**Computed density, minimum direct gap and volume per atom across crystals of space group C2**

For 18 crystals of space group C2, we calculated the density, minimum direct gap and volume per atom with r2SCAN as implemented in the unnamed plane-wave code. The mean atomic mass in the table is not a result of the calculations. It follows directly from the chemical formula.

```json
[
  {"crystal": "Zn2Cd2Te3Se", "density (g/cm³)": 5.6, "minimum direct gap (eV)": 1.30, "mean atomic mass (u)": 102.2, "volume per atom (Å³)": 30.093},
  {"crystal": "Mg2Cd2HgTeSe4", "density (g/cm³)": 5.2, "minimum direct gap (eV)": 1.41, "mean atomic mass (u)": 91.8, "volume per atom (Å³)": 29.200},
  {"crystal": "Si5Sn7", "density (g/cm³)": 4.7, "minimum direct gap (eV)": 0.54, "mean atomic mass (u)": 80.9, "volume per atom (Å³)": 28.307},
  {"crystal": "In2Cu2Te3S", "density (g/cm³)": 5.8, "minimum direct gap (eV)": 0.40, "mean atomic mass (u)": 96.4, "volume per atom (Å³)": 27.797},
  {"crystal": "InPSe2S2", "density (g/cm³)": 3.8, "minimum direct gap (eV)": 2.47, "mean atomic mass (u)": 61.3, "volume per atom (Å³)": 26.994},
  {"crystal": "GaPSe2S2", "density (g/cm³)": 3.6, "minimum direct gap (eV)": 2.35, "mean atomic mass (u)": 53.8, "volume per atom (Å³)": 24.867},
  {"crystal": "AlPSe2S2", "density (g/cm³)": 3.1, "minimum direct gap (eV)": 2.13, "mean atomic mass (u)": 46.7, "volume per atom (Å³)": 24.857},
  {"crystal": "ZnCd2S3", "density (g/cm³)": 4.6, "minimum direct gap (eV)": 1.79, "mean atomic mass (u)": 64.4, "volume per atom (Å³)": 23.258},
  {"crystal": "ZrSi5Ge6", "density (g/cm³)": 4.1, "minimum direct gap (eV)": 0.78, "mean atomic mass (u)": 55.6, "volume per atom (Å³)": 22.690},
  {"crystal": "Zn6TeS5", "density (g/cm³)": 4.5, "minimum direct gap (eV)": 2.18, "mean atomic mass (u)": 56.7, "volume per atom (Å³)": 20.900},
  {"crystal": "HfSi2O6", "density (g/cm³)": 4.0, "minimum direct gap (eV)": 6.02, "mean atomic mass (u)": 36.7, "volume per atom (Å³)": 15.215},
  {"crystal": "Si2SnO6", "density (g/cm³)": 3.6, "minimum direct gap (eV)": 4.29, "mean atomic mass (u)": 30.1, "volume per atom (Å³)": 14.015},
  {"crystal": "LaYSi2O7", "density (g/cm³)": 4.3, "minimum direct gap (eV)": 5.36, "mean atomic mass (u)": 36.0, "volume per atom (Å³)": 13.743},
  {"crystal": "YSc4GaN6", "density (g/cm³)": 5.0, "minimum direct gap (eV)": 1.68, "mean atomic mass (u)": 35.2, "volume per atom (Å³)": 11.678},
  {"crystal": "NaCuH2O2", "density (g/cm³)": 3.0, "minimum direct gap (eV)": 2.66, "mean atomic mass (u)": 20.1, "volume per atom (Å³)": 11.149},
  {"crystal": "Sc4AlInN6", "density (g/cm³)": 5.1, "minimum direct gap (eV)": 2.09, "mean atomic mass (u)": 33.8, "volume per atom (Å³)": 11.104},
  {"crystal": "Ge2CO6", "density (g/cm³)": 4.2, "minimum direct gap (eV)": 4.66, "mean atomic mass (u)": 28.1, "volume per atom (Å³)": 11.091},
  {"crystal": "GeC3O8", "density (g/cm³)": 3.7, "minimum direct gap (eV)": 5.17, "mean atomic mass (u)": 19.7, "volume per atom (Å³)": 8.824}
]
```

The minimum direct gap mostly decreases as the mean atomic mass increases, so a higher mean atomic mass usually means a smaller minimum direct gap. A departure from this pattern appears for InPSe2S2 and YSc4GaN6. The mean atomic mass is higher for InPSe2S2 (61.3 u) than for YSc4GaN6 (35.2 u), yet the minimum direct gap is larger for InPSe2S2 (2.47 eV) than for YSc4GaN6 (1.68 eV). Whether all of these crystals can be made is not settled by such calculations. Some of them exist only on paper.